**Point defects in crystals that contain selenium: maximum shift of a host atom, outward shift of the neighbours and defect formation energy**

The following table collects maximum shift of a host atom, outward shift of the neighbours and defect formation energy for 12 point defects in crystals that contain selenium. These are calculated values, obtained with MACE-MPA-0+D3(BJ) using MACE 0.3.16.

| crystal | crystal structure | defect | max. shift of a host atom (Å) | mean outward shift of neighbours (Å) | defect formation energy (eV) |
|---|---|---|---|---|---|
| GaSe | P-6m2 | Se vacancy (site 1 of 2), cell of 31 atoms | 0.279 | −0.27 | 1.674 |
| Sb2TeSe2 | R3m | Te vacancy, +3% biaxial strain in the (0001) plane, cell of 34 atoms | 0.270 | 0.02 | 1.360 |
| NaBiTeSe | R3m | Na vacancy, cell of 27 atoms | 0.074 | 0.00 | 2.030 |
| Mo2Te2SeS | P3m1 | Se-on-Te antisite (site 2 of 2), cell of 24 atoms | 0.042 | −0.03 | −0.709 |
| WSeS | P-6m2 | W vacancy (next to 6 Se), cell of 23 atoms | 0.143 | −0.11 | 3.265 |
| Al6Se5S | Cm | Al vacancy (site 6 of 6), cell of 35 atoms | 1.153 | −0.66 | 1.869 |
| Hf5Se9S | P3m1 | Se vacancy (site 3 of 9), cell of 44 atoms | 0.255 | 0.22 | 3.154 |
| Ga3InSe2S2 | P3m1 | Se vacancy (next to 3 In), cell of 31 atoms | 0.329 | −0.31 | 1.513 |
| Zn3HgTe2Se2 | Pmm2 | Zn-on-Hg antisite, cell of 32 atoms | 0.173 | −0.16 | −0.745 |
| W3MoSe4S4 | Cm | Se vacancy (site 4 of 4), cell of 23 atoms | 0.094 | −0.05 | 2.689 |
| In8Se5S3 | Pm | Se vacancy (site 1 of 5), cell of 31 atoms | 0.359 | −0.33 | 2.408 |
| Ti2Sn2SeS7 | P3m1 | Ti vacancy (next to 6 S), cell of 35 atoms | 0.832 | −0.21 | 5.058 |

The outward shift of the neighbours ranges from −0.66 Å for the Al vacancy in Al6Se5S to 0.22 Å for the Se vacancy in Hf5Se9S. The outward shift of the neighbours and the maximum shift of a host atom tend to move in opposite directions: where the outward shift of the neighbours is larger, the maximum shift of a host atom is mostly smaller. We should not read too much into this tendency. For the Te vacancy in Sb2TeSe2 the outward shift of the neighbours is 0.02 Å and for the W vacancy in WSeS it is −0.11 Å, so the Te vacancy in Sb2TeSe2 has the larger outward shift of the neighbours. Its maximum shift of a host atom, however, is larger, at 0.270 Å against 0.143 Å.